**Results for crystals of space group R-3c: minimum direct gaps**

The table lists the minimum direct gaps of 6 crystals of space group R-3c, which we calculate with PW91 in Quantum ESPRESSO 7.5. We take the crystal structures as relaxed with PBEsol and do not relax them again. The column for the mean atomic mass follows from each formula and needs no calculation.

| crystal | mean atomic mass (u) | minimum direct gap (eV) |
|---|---|---|
| InF3 | 43.0 | 4.3 |
| GaF3 | 31.7 | 5.1 |
| AlF3 | 21.0 | 8.0 |
| LaAlO3 | 42.8 | 4.1 |
| ScF3 | 25.5 | 6.4 |
| Al2O3 | 20.4 | 6.2 |

The minimum direct gap is largest for AlF3, at 8.0 eV, and smallest for LaAlO3, at 4.1 eV. The table shows a tendency for the minimum direct gap to decrease as the mean atomic mass increases. A comparison of InF3 and LaAlO3 runs against this tendency. InF3 has the higher mean atomic mass of the two (43.0 u against 42.8 u), while its minimum direct gap (4.3 eV) is larger than that of LaAlO3 (4.1 eV). The minimum direct gap falls steadily through the series AlF3 8.0 eV, GaF3 5.1 eV, InF3 4.3 eV, in which one element descends its group.